Mean nearest-neighbour distance and density of crystals of space group Pm-3n: calculated values

Calculations with r2SCAN in the unnamed code gave the mean nearest-neighbour distance and density of 8 crystals of space group Pm-3n, which the table reports.

| crystal | mean nearest-neighbour distance (Å) | density (g/cm³) |
|---|---|---|
| Nb3As | 2.6379 | 8.7 |
| ZnPd3O4 | 2.0675 | 8.1 |
| AlMo3 | 2.5461 | 8.6 |
| ZnPt3O4 | 2.0865 | 12.5 |
| Ga3Au | 2.6944 | 9.4 |
| ZnNi3O4 | 1.9221 | 6.9 |
| MgO | 1.9712 | 2.3 |
| Ta3Ir | 2.6459 | 18.0 |

In the table, the mean nearest-neighbour distance of Ga3Au (2.6944 Å) is the largest, and that of ZnNi3O4 (1.9221 Å) the smallest. The density and the mean nearest-neighbour distance tend to rise together: where the density is higher, the mean nearest-neighbour distance is mostly larger as well. The tendency does not hold for ZnPt3O4 compared with Nb3As. Although the density of ZnPt3O4 is higher, at 12.5 g/cm³ against 8.7 g/cm³, its mean nearest-neighbour distance of 2.0865 Å is smaller than the 2.6379 Å of Nb3As. The series ZnNi3O4 1.9221 Å, ZnPd3O4 2.0675 Å, ZnPt3O4 2.0865 Å varies a single element down its group. Each step raises the mean nearest-neighbour distance.